**Computed lattice parameter a and maximum zone-centre phonon frequency without LO shift of crystals with the rock-salt structure**

We calculated the lattice parameter a and maximum zone-centre phonon frequency without LO shift of 8 crystals with the rock-salt structure with SevenNet-0. The calculations were run in SevenNet, and the results are collected in the table below.

| crystal | a (Å) | max. phonon at Γ, no LO shift (cm⁻¹) |
|---|---|---|
| NdO | 5.0514 | 277.86 |
| PbTe | 6.5674 | 48.52 |
| LuN | 4.7550 | 251.15 |
| YS | 5.5411 | 228.18 |
| MgO | 4.2547 | 326.44 |
| InP | 5.5317 | 97.66 |
| GdS | 5.6040 | 208.42 |
| TmN | 4.8155 | 250.77 |

Broadly, the lattice parameter a moves against the maximum zone-centre phonon frequency without LO shift: a higher maximum zone-centre phonon frequency without LO shift mostly goes with a smaller lattice parameter a. One exception is NdO. Its maximum zone-centre phonon frequency without LO shift is higher than that of LuN (277.86 cm⁻¹ against 251.15 cm⁻¹), yet its lattice parameter a is larger (5.0514 Å against 4.7550 Å).